### Computed density of states near the Fermi level and net spin moment per atom of crystals that contain vanadium

The table lists density of states near the Fermi level and net spin moment per atom for 11 crystals that contain vanadium, calculated at the PBEsol level with Quantum ESPRESSO. Values of mean atomic mass come from the chemical formula rather than from the calculations.

```
crystal            mean atomic mass (u)  DOS within 0.2 eV of the Fermi level (states/eV per atom)  net moment per atom (μB)
HfV (CsCl type)                   114.7                                                      1.739                     0.865
VCo2Si (Heusler)                   49.2                                                      1.054                     0.651
VFeAs2 (P-3m1)                     64.2                                                      0.927                     0.318
VAlFeCo (F-43m)                    48.2                                                      0.840                     0.233
VSe (wurtzite)                     65.0                                                      0.674                     1.500
La2VCoS6 (P4/mmm)                  58.0                                                      0.656                     0.157
HfVSe4 (Cmmm)                      90.9                                                      0.650                     0.177
VSi3 (Pm-3n)                       33.8                                                      0.561                     0.313
VAl2BiO6 (R3)                      41.0                                                      0.530                     0.200
VBO3 (R-3c)                        21.9                                                      0.422                     0.400
SrCaZrVO6 (F-43m)                  36.6                                                      0.316                     0.099
```

The density of states near the Fermi level ranges from 0.316 states/eV per atom for SrCaZrVO6 to 1.739 states/eV per atom for HfV. In general, the mean atomic mass is higher where the density of states near the Fermi level is higher. The tendency does not hold for VCo2Si and HfVSe4. With a higher density of states near the Fermi level (1.054 states/eV per atom against 0.650 states/eV per atom), VCo2Si still has a lower mean atomic mass (49.2 u against 90.9 u). For the 3 crystals that contain oxygen, the mean density of states near the Fermi level comes to 0.423 states/eV per atom, while the other crystals give 0.888 states/eV per atom.